In the following table, 7 point defects in crystals that contain titanium are compared by their defect formation energy, maximum shift of a host atom and maximum atomic spin moment, as calculated with PBE+D3(BJ) in VASP.

| crystal | crystal structure | defect | defect formation energy (eV) | max. shift of a host atom (Å) | max. spin moment of an atom (μB) |
|---|---|---|---|---|---|
| TiSnSe4 | P3m1 | Sn interstitial, cell of 25 atoms | 0.323 | 0.3 | 0.061 |
| ZrTiBr3Cl3 | P31m | Ti interstitial, cell of 25 atoms | 1.026 | 0.2 | 1.600 |
| TiMoTeS3 | P3m1 | S vacancy (site 1 of 3), cell of 23 atoms | 1.785 | 0.8 | 0.000 |
| TiWTe2S2 | P-6m2 | W vacancy, cell of 23 atoms | 5.746 | 0.1 | 0.056 |
| TiVI6 | P-31m | H interstitial, cell of 25 atoms | 0.934 | 0.2 | 2.124 |
| Ti2Sn2SeS7 | P3m1 | Ti vacancy (next to 6 S), cell of 35 atoms | 5.351 | 0.8 | 0.001 |
| TiCl3 | P6_3/mcm | C interstitial, cell of 25 atoms | 3.431 | 0.9 | 0.002 |

Values of the maximum shift of a host atom extend from 0.9 Å in the case of the C interstitial in TiCl3 to 0.1 Å in the case of the W vacancy in TiWTe2S2. There is a general tendency for the maximum shift of a host atom to be smaller when the maximum atomic spin moment is larger. Against this tendency, the maximum shift of a host atom of the Ti interstitial in ZrTiBr3Cl3 is larger than that of the W vacancy in TiWTe2S2, 0.2 Å as opposed to 0.1 Å, even though the Ti interstitial in ZrTiBr3Cl3 has the larger maximum atomic spin moment of the two (1.600 μB as opposed to 0.056 μB).

All defects considered are neutral. Their energies are given for atoms exchanged with the pure elements.